## The minimum direct gaps of crystals of space group P1

The following table summarises calculated minimum direct gaps for 14 crystals of space group P1, obtained with HSE06@PBE in GPAW 26.7.0. Before these calculations, the structures were relaxed with a different method, PBE. Of the quantities in the table, the mean atomic mass is the one that follows from the formula rather than from a calculation.

```
crystal         minimum direct gap (eV)  mean atomic mass (u)
ZrZn4Si2GeN8                      4.083                 37.10
Na7LiB4O10                        5.436                 16.87
Mg4Zr2SiSnN8                      3.799                 33.66
Al5InWO12                         4.845                 32.92
Si2GeSnO8                         4.897                 31.29
HfSi2PbN4O2                       2.643                 52.99
Zr3HfS8                           2.019                 59.05
HgCdTe2                           0.809                142.05
KNa7B4O10                         5.389                 18.33
WO3                               4.511                 57.96
Zr2HfGeO8                         5.855                 46.80
Li2Al2SiGe3O12                    5.580                 25.29
Ga3In5O12                         2.659                 48.76
YInSiGeO7                         4.829                 37.86
```

The two ends of the range in minimum direct gap are marked by Zr2HfGeO8, with 5.855 eV, and by HgCdTe2, with 0.809 eV. Sorting the crystals by minimum direct gap reveals a general tendency for the mean atomic mass to be lower where the minimum direct gap is larger. Comparing Zr2HfGeO8 with Al5InWO12 shows a departure from the tendency: Zr2HfGeO8 has the larger minimum direct gap (5.855 eV versus 4.845 eV) but the higher mean atomic mass (46.80 u versus 32.92 u). Likewise, WO3 does not follow the tendency when set beside Mg4Zr2SiSnN8. Its minimum direct gap of 4.511 eV is larger than the 3.799 eV of Mg4Zr2SiSnN8, while its mean atomic mass, at 57.96 u, is higher than the 33.66 u of Mg4Zr2SiSnN8. For the 10 crystals that contain oxygen, the minimum direct gap averages 4.664 eV. The remaining entries average 2.678 eV.